Crystals of two elements: calculated longitudinal speed of sound, formation energy, volume per atom and density

The table that follows reports the longitudinal speed of sound, formation energy, volume per atom and density of 11 crystals of two elements, each calculated with LAK in VASP.

| crystal | structure | longitudinal speed of sound (km/s) | formation energy (eV/atom) | volume per atom (Å³) | density (g/cm³) |
|---|---|---|---|---|---|
| Mg3As2 | P-3m1 | 5.069 | -0.62 | 21.39 | 3.459 |
| GeTe | NiAs type | 3.754 | 0.17 | 29.08 | 5.716 |
| FeSi | P2_13 | 8.559 | 0.03 | 10.91 | 6.386 |
| FeSi | CsCl type | 7.981 | 0.05 | 10.34 | 6.742 |
| AlNi | CsCl type | 7.152 | -0.62 | 12.10 | 5.877 |
| HfO2 | fluorite | 6.305 | -3.85 | 10.87 | 10.715 |
| Mg3Sb2 | P-3m1 | 4.019 | -0.32 | 26.86 | 3.913 |
| SiSn | zinc blende | 5.252 | 0.19 | 28.38 | 4.295 |
| GeTe | rock salt | 4.019 | 0.11 | 28.50 | 5.833 |
| GaN | zinc blende | 7.005 | -0.69 | 11.86 | 5.863 |
| ZrO2 | fluorite | 8.056 | -3.76 | 11.29 | 6.039 |

Of all the entries, FeSi (P2_13) reaches the highest longitudinal speed of sound, 8.559 km/s, whereas GeTe (NiAs type) shows the lowest, 3.754 km/s. In general, the volume per atom is smaller where the longitudinal speed of sound is higher, although the trend is not strict. An exception is FeSi (P2_13): its longitudinal speed of sound is higher than that of FeSi (CsCl type) (8.559 km/s against 7.981 km/s), yet its volume per atom is larger (10.91 Å³ against 10.34 Å³). AlNi and HfO2 likewise do not follow the pattern: with a longitudinal speed of sound of 7.152 km/s, AlNi lies above HfO2 at 6.305 km/s, but the volume per atom of AlNi, 12.10 Å³, is larger than the 10.87 Å³ found for HfO2. For the 3 crystals that contain silicon, the mean longitudinal speed of sound comes to 7.264 km/s, against 5.672 km/s for all others.